We calculated volume per atom, formation energy and minimum optical phonon frequency for 9 crystals of two elements. The runs used PET-MAD-S 1.6 in UPET 0.3.1. Results are in the table.

```
crystal              volume per atom (Å³)  formation energy (eV/atom)  min. optical phonon at Γ (cm⁻¹)
NbGa3 (I4/mmm)                       15.7                      -0.348                             92.8
AlIr7 (Fm-3m)                        14.1                      -0.204                             71.8
WMo7 (P2/m)                          15.8                       0.001                             91.0
ReW3 (P2/m)                          15.6                       0.027                            100.7
ZrHf (WC type)                       23.0                      -0.005                             87.8
Mg3Sb2 (P-3m1)                       26.1                      -0.497                             78.1
MgAg2 (cubic Laves)                  19.4                      -0.064                            -30.8
Sn3P4 (P6_3/m)                       29.7                       0.228                            -92.3
TaRu2 (P6_422)                       15.4                      -0.133                            -37.8
```

There is no clear trend between the formation energy and the volume per atom here. The volume per atom ranges from 14.1 Å³ for AlIr7 to 29.7 Å³ for Sn3P4.

Where the table shows a negative frequency, the mode is imaginary. The structure is then not stable as it stands.